**Maximum zone-centre phonon frequency without LO shift, minimum optical phonon frequency and volume per atom across crystals that contain lead**

Below are 12 crystals that contain lead. For each, maximum zone-centre phonon frequency without LO shift, minimum optical phonon frequency and volume per atom were computed with MACE-MPA-0 in MACE.

| crystal | max. phonon at Γ, no LO shift (cm⁻¹) | min. optical phonon at Γ (cm⁻¹) | volume per atom (Å³) |
|---|---|---|---|
| Ba2PbAs2 (Cmc2_1) | 144 | 37.20 | 35.1 |
| Pb2SeS (Pmmn) | 188 | −27.57 | 28.8 |
| Cd2PbS3 (P-3m1) | 258 | 35.19 | 22.7 |
| Li4HgRh2Pb (R3m) | 357 | 43.44 | 16.3 |
| RuPbSO2 (P4/mmm) | 446 | −200.54 | 16.0 |
| Ba2MoPbO6 (P4/mmm) | 552 | −67.64 | 16.0 |
| La2SnPbO6 (P4/mmm) | 624 | −243.25 | 15.6 |
| Fe3Pb (Fm-3m) | 191 | 121.98 | 14.7 |
| Ti2SnPb3O9 (P4mm) | 878 | 25.99 | 14.6 |
| ZrTiPb2O6 (Fm-3m) | 780 | −139.45 | 13.6 |
| RuSnPb2O6 (I4/m) | 631 | −101.66 | 13.3 |
| BaRu2PbO6 (Imm2) | 539 | 17.35 | 13.2 |

Maximum zone-centre phonon frequency without LO shift and volume per atom run in opposite directions, as a rule. A higher maximum zone-centre phonon frequency without LO shift mostly comes with a smaller volume per atom. Exceptions exist. Take Ti2SnPb3O9: its maximum zone-centre phonon frequency without LO shift, 878 cm⁻¹, is higher than that of BaRu2PbO6, 539 cm⁻¹. Yet its volume per atom, 14.6 Å³, is larger than that of BaRu2PbO6, 13.2 Å³. The volume per atom of Ba2PbAs2 is the largest here, at 35.1 Å³. That of BaRu2PbO6 is the smallest, at 13.2 Å³. Pb2SeS and Fe3Pb match in maximum zone-centre phonon frequency without LO shift (188 cm⁻¹, 191 cm⁻¹) but not in volume per atom (28.8 Å³, 14.7 Å³).

Negative values in the table mark imaginary frequencies. An imaginary mode means the structure is not stable in this form. A calculation like this says nothing about synthesis. Some of these crystals exist only on paper.